### The volume per atom and minimum direct gap of crystals that contain nitrogen from calculation

The calculations used rev-vdW-DF2 as implemented in VASP. They were carried out for 12 crystals that contain nitrogen. The table gives the resulting volume per atom and minimum direct gap. The mean atomic mass was taken from the formula. The calculations do not affect it.

| crystal | structure | mean atomic mass (u) | volume per atom (Å³) | minimum direct gap (eV) |
|---|---|---|---|---|
| BN | wurtzite | 12.4 | 5.939 | 8.280 |
| AlB5N6 | Pm | 13.8 | 9.214 | 2.490 |
| AlB7N8 | Pmm2 | 13.4 | 9.441 | 2.651 |
| ScB5N6 | P-62m | 15.3 | 9.442 | 2.414 |
| YGa2BN4 | P3m1 | 36.9 | 10.892 | 1.650 |
| GaAlN2 | R3m | 31.2 | 11.070 | 2.623 |
| AlInBN3 | Cmcm | 32.4 | 11.098 | 1.213 |
| B4AsN3 | P-6m2 | 20.0 | 11.375 | 0.315 |
| B2PN | C2/m | 16.7 | 12.196 | 1.092 |
| GaB5As3N3 | P-6m2 | 32.5 | 13.871 | 0.267 |
| Ga2B2AsN3 | P-6m2 | 34.8 | 14.098 | 0.692 |
| Ga2B2AsN3 | Pmm2 | 34.8 | 14.103 | 1.477 |

No crystal in the table exceeds the volume per atom of Ga2B2AsN3 (Pmm2), which is 14.103 Å³. None falls below that of BN, which is 5.939 Å³. Crystals with a larger volume per atom mostly have a smaller minimum direct gap. Ga2B2AsN3 (Pmm2) and B4AsN3 go against this tendency. Ga2B2AsN3 (Pmm2) has the larger volume per atom, 14.103 Å³ against 11.375 Å³. Yet its minimum direct gap is larger, 1.477 eV against 0.315 eV. A further counterexample is GaAlN2 compared with ScB5N6. The volume per atom of GaAlN2 is 11.070 Å³. The volume per atom of ScB5N6 is 9.442 Å³. Even so, the minimum direct gap of GaAlN2 is larger: 2.623 eV for GaAlN2 against 2.414 eV for ScB5N6. Split the table into the 4 crystals that contain arsenic and the others. The mean volume per atom is 13.362 Å³ in the first group. It is 9.912 Å³ in the second.